Calculated electron affinity and band gap of films that contain phosphorus

Listed below are 9 films that contain phosphorus and their electron affinity and band gap, each computed in the unnamed plane-wave code with PBEsol.

| crystal | crystal structure | film | electron affinity (eV) | band gap (eV) |
|---|---|---|---|---|
| AlGa3P2N2(010) | Cm | 7.0 Å | 3.8 | 1.65 |
| Ba4P2O(110) | Cmce | 13.0 Å | 1.5 | 0.98 |
| AlGaAsP(010) | Cm | 17.7 Å | 4.4 | 0.90 |
| B2PN(11-20) | P3m1 | 5.8 Å | 4.5 | 0.82 |
| Al2GaAsP2(010) | Imm2 | 9.8 Å | 4.7 | 0.74 |
| Al3In2P5(100) | Imm2 | 6.0 Å | 4.9 | 0.58 |
| Ga2InAsP2(010) | Imm2 | 18.0 Å | 4.5 | 0.54 |
| AlGaInP3(010) | Imm2 | 5.9 Å | 5.0 | 0.34 |
| CdPbAsP(010) | Cc | 12.9 Å | 4.7 | 0.23 |

Of the crystals listed, AlGaInP3(010) has the largest electron affinity, 5.0 eV, and Ba4P2O(110) has the smallest electron affinity, 1.5 eV. When the crystals are compared in pairs, the one with the larger band gap usually has the smaller electron affinity. This does not hold for Al2GaAsP2(010) compared with Ga2InAsP2(010). With a larger band gap, 0.74 eV versus 0.54 eV, Al2GaAsP2(010) nonetheless has a larger electron affinity, 4.7 eV versus 4.5 eV.